### Films with (111) faces: calculated surface energy and work function

Calculations with PBE in ABINIT 10.8.3 provide the surface energy and work function of the 9 films with (111) faces compiled below.

| crystal | crystal structure | film | surface energy (J/m²) | work function (eV) |
|---|---|---|---|---|
| Rh(111) | fcc | 4.4 Å | 2.0 | 5.180 |
| Ir2P(111) | antifluorite | 6.5 Å | 1.8 | 4.915 |
| Sc(111) | fcc | 8.1 Å | 1.2 | 3.635 |
| Al(111) | fcc | 18.7 Å | 0.8 | 4.082 |
| Ag(111) | fcc | 7.2 Å | 0.8 | 4.600 |
| Ag3Au(111) | Cu3Au type | 9.6 Å | 0.7 | 4.569 |
| AgSn2(111) | fluorite | 7.9 Å | 0.4 | 4.037 |
| AuBi2(111) | fluorite | 4.1 Å | 0.3 | 4.023 |
| K(111) | bcc | 21.4 Å | 0.1 | 2.198 |

For the majority of entries, a higher surface energy is accompanied by a larger work function. Sc(111) and Ag3Au(111) depart from this tendency. Sc(111) has the higher surface energy (1.2 J/m² against 0.7 J/m²), yet its work function (3.635 eV) is smaller than that of Ag3Au(111) (4.569 eV). Among the entries, the largest work function belongs to Rh(111), at 5.180 eV, and the smallest to K(111), at 2.198 eV.